Calculated onset of strong absorption, refractive index at 589 nm and refractive index at 193 nm of crystals that contain oxygen

The table below lists the onset of strong absorption, refractive index at 589 nm and refractive index at 193 nm of 7 crystals that contain oxygen, all calculated with r2SCAN (shifted to the PBE0 gap) in VASP.

```
crystal              onset of absorption above 10 per μm (eV)  refractive index at 589 nm  refractive index at 193 nm
Ca12Si3SnO4 (Im-3m)                                     1.203                        3.15                       1.292
Ca3SnO (Pm-3m)                                          1.126                        3.14                       1.245
Ca6SiSnO2 (P4/mmm)                                      1.168                        3.12                       1.249
Ca12SiSn3O4 (Im-3m)                                     1.150                        3.11                       1.260
Ca3SiO (Pm-3m)                                          1.233                        3.07                       1.305
W3MoO12 (I4mm)                                          3.274                        2.44                       2.286
LaScAl2O6 (P-3m1)                                       6.283                        1.87                       2.298
```

- In general, the onset of strong absorption is higher where the refractive index at 193 nm is higher, with some exceptions.
- Not every pair follows this rule. With 1.260 against 1.249, Ca12SiSn3O4 has a higher refractive index at 193 nm than Ca6SiSnO2, but its onset of strong absorption is lower: 1.150 eV compared with 1.168 eV.
- The mean refractive index at 193 nm is 1.262 among the 4 crystals that contain tin and 1.963 among those that do not.